This table holds 13 point defects in crystals that contain oxygen. Its columns give the distance to the site's neighbours, gap between filled and empty levels and change in volume per atom. All values came from r2SCAN calculations in the unnamed plane-wave code.

```
crystal  crystal structure                      defect  mean distance to neighbours (Å)  gap between filled and empty levels (eV)  change in volume (%)
SrTiO3              I4/mcm  Ta-doped, cell of 40 atoms                             2.64                                      0.00                   0.3
MgZn7O8                 Pm   F-doped, cell of 32 atoms                             2.15                                      0.00                   1.9
TiO2                rutile                    6.25% La                             2.32                                      0.00                   4.4
Ta2O5                 Cmmm                      25% Sn                             2.05                                      0.00                   2.3
WO3                 P4/nmm  Lu-doped, cell of 32 atoms                             2.11                                      0.00                   4.7
Y3BiO3                C2/m  Se-doped, cell of 28 atoms                             2.76                                      0.46                   4.3
LiTaO3                 R3c  Hg-doped, cell of 70 atoms                             2.56                                      0.62                   2.7
BaO              NiAs type   P-doped, cell of 48 atoms                             3.03                                      0.82                   3.1
BaCu2O2           I4_1/amd  Ni-doped, cell of 30 atoms                             1.81                                      1.00                  −0.1
Y2O3                  Ia-3  Si-doped, cell of 40 atoms                             2.51                                      1.74                   2.3
Mg2SiO4             spinel  Se-doped, cell of 28 atoms                             2.13                                      2.92                   8.1
YGaO3                 Pnma   S-doped, cell of 40 atoms                             2.40                                      4.06                   3.4
Li7TaO6                 R3   S-doped, cell of 56 atoms                             2.30                                      4.17                   3.5
```

Knowing the gap between filled and empty levels did not help to predict the distance to the site's neighbours here. The two were not clearly related. The largest distance to the site's neighbours belonged to P-doped BaO. It came to 3.03 Å. The smallest belonged to Ni-doped BaCu2O2, at 1.81 Å.